The table below lists maximum zone-centre phonon frequency without LO shift, band gap, mean nearest-neighbour distance and density for 8 crystals that contain potassium. All values were calculated with PBEsol in VASP.

```
crystal,structure,"max. phonon at Γ, no LO shift (cm⁻¹)",band gap (eV),mean nearest-neighbour distance (Å),density (g/cm³)
KZnAs,P-6m2,244.8,0.296,2.79,3.82
KMg2InS4,I-42m,334.5,2.287,2.53,2.80
KTaSe3,cubic perovskite,222.9,0.000,2.73,5.90
KLaTiO4,P4/nmm,861.7,2.416,2.11,4.92
K2Hg2SbAs,P-6m2,166.5,0.000,3.01,5.88
K3BaSe2Br,P4/mmm,139.6,1.015,3.23,2.98
KLiTa2O6,Cmmm,915.2,2.162,2.12,6.78
KLiTe2,P6_3/mmc,195.1,0.000,3.02,3.67
```

Mean nearest-neighbour distance and band gap mostly move in opposite directions. Where the mean nearest-neighbour distance is larger, the band gap is usually smaller. K3BaSe2Br and KTaSe3 go against this. K3BaSe2Br has the larger mean nearest-neighbour distance, 3.23 Å against 2.73 Å. Yet its band gap is larger, 1.015 eV against 0.000 eV.